# Calculated electron affinity, ionisation energy and band gap of single layers

Calculated values of electron affinity, ionisation energy and band gap for 11 single layers follow. Method: r2SCAN. Program: the unnamed code. Before these calculations, each structure was relaxed with PBE.

```
crystal    electron affinity (eV)  ionisation energy (eV)  band gap (eV)
Zn2CuI6                     5.564                    5.71          0.145
Sc4Te4SeS                   4.865                    5.47          0.608
Sc4Te5Se                    4.895                    5.51          0.620
FeAu2SiS4                   4.447                    5.21          0.766
Zr4Se7S                     5.176                    6.01          0.831
HfSn2SeS5                   5.606                    6.50          0.897
Hf4Se7S                     4.975                    5.94          0.967
Au2HgSiS4                   4.501                    5.72          1.214
PtSe2                       4.420                    6.03          1.609
ZnAu2SiS4                   3.432                    5.48          2.050
MgAu2SiS4                   3.312                    5.63          2.321
```

Where the electron affinity is larger, the band gap is usually smaller. One case against the trend: for HfSn2SeS5 the electron affinity is 5.606 eV and the band gap is 0.897 eV, for Sc4Te4SeS the electron affinity is 4.865 eV and the band gap is 0.608 eV. The larger electron affinity here comes with the larger band gap. The 4 crystals that contain silicon have a mean electron affinity of 3.923 eV, the others one of 5.072 eV. HfSn2SeS5 has the largest electron affinity in the table (5.606 eV), and MgAu2SiS4 has the smallest electron affinity (3.312 eV).